Elastic constant C33, longitudinal speed of sound, elastic constant C13 and lattice parameter c of crystals of space group I-42d that contain arsenic

The table below lists the elastic constant C33, longitudinal speed of sound, elastic constant C13 and lattice parameter c of 6 crystals of space group I-42d that contain arsenic, all calculated with SevenNet-l3i5 in SevenNet 0.13.0.

| crystal | C33 (GPa) | longitudinal speed of sound (km/s) | C13 (GPa) | c (Å) |
|---|---|---|---|---|
| MgSiAs2 | 62.03 | 4.94 | 49.3 | 10.789 |
| CdSiAs2 | 67.05 | 4.15 | 48.5 | 11.091 |
| Ga2AsP | 98.47 | 4.96 | 51.1 | 11.218 |
| ZnSnAs2 | 68.69 | 3.75 | 40.5 | 11.996 |
| CdSnAs2 | 62.53 | 3.60 | 39.5 | 12.230 |
| MgHfAs2 | 67.67 | 3.64 | 51.0 | 12.270 |

On the whole, the lattice parameter c goes down as the longitudinal speed of sound goes up: where the longitudinal speed of sound is higher, the lattice parameter c is mostly smaller. An example that does not fit is Ga2AsP, whose longitudinal speed of sound of 4.96 km/s is higher than the 4.94 km/s of MgSiAs2, while its lattice parameter c, at 11.218 Å, is larger than the 10.789 Å of MgSiAs2.